Crystals of space group R-3m that contain nitrogen: densities

So far, 13 crystals of space group R-3m that contain nitrogen have been calculated with PET-OMAD-S in UPET 0.3.1, and their densities are listed in the table. The column of mean atomic masses follows from each formula and needs no calculation.

| crystal | mean atomic mass (u) | density (g/cm³) |
|---|---|---|
| Li4NCl | 12.87 | 1.73 |
| Ca2NCl | 32.40 | 2.92 |
| Mg2NCl | 24.52 | 2.93 |
| Sr2NCl | 56.17 | 4.18 |
| Sc3AlN4 | 27.23 | 4.34 |
| Sc4GaN5 | 31.96 | 4.92 |
| Sc3GaN4 | 32.58 | 5.06 |
| La2PN | 80.70 | 6.02 |
| Y6ScInN8 | 50.33 | 6.12 |
| Al3In2N5 | 38.06 | 6.35 |
| LaYN2 | 63.96 | 6.54 |
| Hf3Nb2N5 | 79.13 | 11.95 |
| ZrTaW2N4 | 86.99 | 13.78 |

At 13.78 g/cm³, the density of ZrTaW2N4 is the highest in the set, while Li4NCl comes lowest with 1.73 g/cm³. Where the mean atomic mass is higher, the density is usually higher too.

For Sr2NCl and Sc3GaN4, things go the other way: Sr2NCl leads in mean atomic mass with 56.17 u against 32.58 u, but its density is lower, at 4.18 g/cm³ compared with 5.06 g/cm³. The lower density of Sr2NCl compared with Sc3GaN4 comes from the volume per atom, 22.3 Å³ against 10.7 Å³. That outweighs the heavier atoms of Sr2NCl, since density is mean atomic mass divided by volume per atom. For La2PN and Hf3Nb2N5, the mean atomic mass is about the same (80.70 u, 79.13 u), while the density differs clearly (6.02 g/cm³, 11.95 g/cm³). With one element moving down its group, the density changes without a single direction: Mg2NCl 2.93 g/cm³, Ca2NCl 2.92 g/cm³, Sr2NCl 4.18 g/cm³.